Below are minimum direct gaps for 9 crystals that contain gallium, as obtained from calculations with MS2 in GPAW 26.7.0. The geometries were taken from a previous relaxation with LDA. The mean atomic mass follows directly from the composition and is not a calculation result.

```
crystal     structure  mean atomic mass (u)  minimum direct gap (eV)
GaInSbAs         P3m1                    95                      0.2
GaCuTeSe   I2_12_12_1                    85                      0.5
GaInAsP          P3m1                    73                      0.9
Ga3AsP2          P3m1                    58                      1.9
Lu2ScGaO6       P-6m2                    56                      3.3
AlGa2P3          P3m1                    43                      2.6
ZnAlGaS4          I-4                    41                      3.4
YScGaN3          Imm2                    41                      1.9
Al2GaInO6          Cm                    33                      3.2
```

The data show a tendency for mean atomic mass to decrease as minimum direct gap increases: entries with a larger minimum direct gap mostly have a lower mean atomic mass. Compared with YScGaN3, Lu2ScGaO6 has a larger minimum direct gap (3.3 eV against 1.9 eV) but a higher mean atomic mass (56 u against 41 u), contrary to the tendency.

Mean minimum direct gap: 3.1 eV for the 3 crystals that contain aluminium, 1.4 eV for the remaining ones. Of all entries, ZnAlGaS4 shows the largest minimum direct gap (3.4 eV) and GaInSbAs the smallest (0.2 eV).